# Volume per atom, elastic constant C44 and Young's modulus of elemental crystals

For 12 elemental crystals, the table gives volume per atom, elastic constant C44 and Young's modulus as calculated with CHGNet 0.3.0 in the chgnet package.

```
crystal  structure  volume per atom (Å³)  C44 (GPa)  Young's modulus (GPa)
Ni             fcc                 10.75      99.71                  186.4
Ir             fcc                 14.56      88.30                  213.4
Co             fcc                 10.76      81.51                  122.0
Pd             fcc                 15.44      46.63                   86.5
Si         diamond                 20.36      46.39                  105.2
Pt             fcc                 15.72      41.16                   79.0
Ru             hcp                 13.96      26.34                  129.8
Y              fcc                 32.93      16.87                   23.8
Al             fcc                 16.53      11.44                   26.6
Au             fcc                 18.15       9.18                   22.6
Ti             fcc                 17.44       9.15                   17.7
Al             hcp                 16.62       9.02                   33.0
```

The highest elastic constant C44 in the table belongs to Ni, 99.71 GPa, the lowest to Al (hcp), 9.02 GPa. Young's modulus and elastic constant C44 tend to rise together, with a higher Young's modulus mostly paired with a higher elastic constant C44. Against this tendency, Ru has a higher Young's modulus than Pd (129.8 GPa against 86.5 GPa) and yet a lower elastic constant C44 (26.34 GPa against 46.63 GPa). Al (hcp) is a further exception: its Young's modulus is higher than that of Y (33.0 GPa against 23.8 GPa), yet its elastic constant C44 is lower (9.02 GPa against 16.87 GPa).